### Crystals with the rutile structure: computed minimum direct gap and lattice parameter a

Below you find the minimum direct gap and lattice parameter a for 10 crystals with the rutile structure. The numbers are calculated values. We used WC in SIESTA. No calculation is behind the mean atomic mass. You can read it off the formula.

| crystal | mean atomic mass (u) | minimum direct gap (eV) | a (Å) |
|---|---|---|---|
| SiO2 | 20.03 | 5.2 | 4.20 |
| CdF2 | 50.14 | 2.8 | 5.04 |
| ZnF2 | 34.46 | 3.9 | 4.72 |
| HfO2 | 70.16 | 3.8 | 4.81 |
| ZrO2 | 41.07 | 3.5 | 4.85 |
| MgF2 | 20.77 | 6.7 | 4.64 |
| GeO2 | 34.88 | 0.9 | 4.46 |
| MgH2 | 8.77 | 4.4 | 4.46 |
| NiF2 | 32.23 | 1.2 | 4.63 |
| SnO2 | 50.24 | 0.3 | 4.81 |

Compare the mean atomic mass with the lattice parameter a. On the whole, a higher mean atomic mass comes with a larger lattice parameter a. Take GeO2 and MgF2. The mean atomic mass of GeO2 is higher, 34.88 u against 20.77 u. But its lattice parameter a is smaller, 4.46 Å against 4.64 Å. Compare HfO2 with CdF2 as well. For HfO2, the mean atomic mass is higher: 70.16 u against 50.14 u. The lattice parameter a of HfO2 is smaller all the same, with 4.81 Å against 5.04 Å.